Calculated values of densities of states near the Fermi level for 8 crystals of space group P2_13 are collected in the table. The calculations used r2SCAN in GPAW. All structures come from an earlier relaxation with PBEsol, a different method. The mean atomic mass needs no calculation of the crystal, since the formula fixes it.

```
crystal  DOS within 0.2 eV of the Fermi level (states/eV per atom)  mean atomic mass (u)
CrSi                                                         0.959                    40
HfSn                                                         0.777                   149
MoSi                                                         0.630                    62
MnSi                                                         0.453                    42
ZnPt                                                         0.380                   130
NiSi                                                         0.309                    43
PtSi                                                         0.196                   112
AlPt                                                         0.159                   111
```

Comparing the density of states near the Fermi level with the mean atomic mass row by row gives no clear pattern. With 0.959 states/eV per atom, CrSi has the highest density of states near the Fermi level in the table, while AlPt has the lowest, 0.159 states/eV per atom. On average, the density of states near the Fermi level is 0.245 states/eV per atom for the 3 crystals that contain platinum and 0.626 states/eV per atom for the others.